Here are 13 point defects in crystals that contain rubidium with their defect formation energy, maximum shift of a host atom and outward shift of the neighbours. These values come from PBEsol calculations run in VASP 6.6.1.

| crystal | crystal structure | defect | defect formation energy (eV) | max. shift of a host atom (Å) | mean outward shift of neighbours (Å) |
|---|---|---|---|---|---|
| RbVBr3 | P6_3/mmc | V vacancy, cell of 29 atoms | -1.0 | 0.4 | 0.31 |
| RbMg4ScAs4 | P2/m | Sc-on-Mg antisite (7-fold site), cell of 30 atoms | -0.5 | 0.2 | 0.01 |
| Cs2RbI3 | I4/mmm | Cs-on-Rb antisite, cell of 30 atoms | -0.1 | 0.1 | 0.09 |
| Cs2RbAgF6 | Fm-3m | Cs-on-Rb antisite, cell of 40 atoms | 0.2 | 0.1 | 0.06 |
| Rb2K3Ba3 | Pmma | Ba-on-K antisite (next to 3 Ba, 7 K and 4 Rb), cell of 32 atoms | 0.3 | 0.7 | -0.01 |
| RbCu4S3 | P4/mmm | Rb vacancy, cell of 31 atoms | 2.3 | 0.0 | 0.00 |
| RbKSn2O3 | R-3m | Rb vacancy, +1% biaxial strain in the (0001) plane, cell of 27 atoms | 2.6 | 0.1 | 0.13 |
| RbLiSe | P4/nmm | Li vacancy, cell of 23 atoms | 2.9 | 0.2 | 0.10 |
| RbMnSb | P4/nmm | Sb vacancy, −1.5% biaxial strain in the (001) plane, cell of 23 atoms | 3.3 | 0.3 | -0.25 |
| Rb2S | Pnma | S vacancy, cell of 23 atoms | 3.8 | 0.2 | 0.10 |
| Rb2PtCl6 | Fm-3m | Rb vacancy, cell of 35 atoms | 5.3 | 0.0 | 0.04 |
| CsRbSnCl6 | F-43m | Sn vacancy, cell of 35 atoms | 7.6 | 0.8 | -0.17 |
| RbTmS2 | R-3m | Tm vacancy, cell of 27 atoms | 8.4 | 0.3 | 0.24 |

In this table I can't see any clear relation between defect formation energy and maximum shift of a host atom. If you sort by defect formation energy, the Tm vacancy in RbTmS2 comes out on top with 8.4 eV and the V vacancy in RbVBr3 at the bottom with -1.0 eV. The 3 crystals that contain sulfur have a mean defect formation energy of 4.8 eV, and the rest have a mean of 2.1 eV.